**Calculated values: Poisson's ratio, band gap and Young's modulus of crystals of three elements**

For 6 crystals of three elements, the Poisson's ratio, band gap and Young's modulus were computed with PBE+D4 using CP2K, and the results are given in the table.

```
crystal,Poisson's ratio,band gap (eV),Young's modulus (GPa)
BaLiCl3 (cubic perovskite),0.25,4.278,55.67
CaMgCl4 (C2/m),0.27,4.757,30.77
CaCdCl4 (P2/m),0.29,3.720,25.12
InSbSe3 (R3m),0.30,0.351,47.55
GaInN2 (P3m1),0.30,0.261,179.20
In2PN (Pmc2_1),0.32,0.000,94.98
```

Among these crystals, CaMgCl4 shows the largest band gap (4.757 eV), while In2PN shows the smallest (0.000 eV). In most cases, a crystal with a higher Poisson's ratio than another has the smaller band gap of the two. Compared with BaLiCl3, CaMgCl4 has a higher Poisson's ratio (0.27 versus 0.25) but a larger band gap (4.757 eV versus 4.278 eV), contrary to the general pattern. The 3 crystals that contain indium have a mean band gap of 0.204 eV, compared with 4.252 eV for the rest. In most cases, PBE+D4 gives band gaps smaller than the measured ones.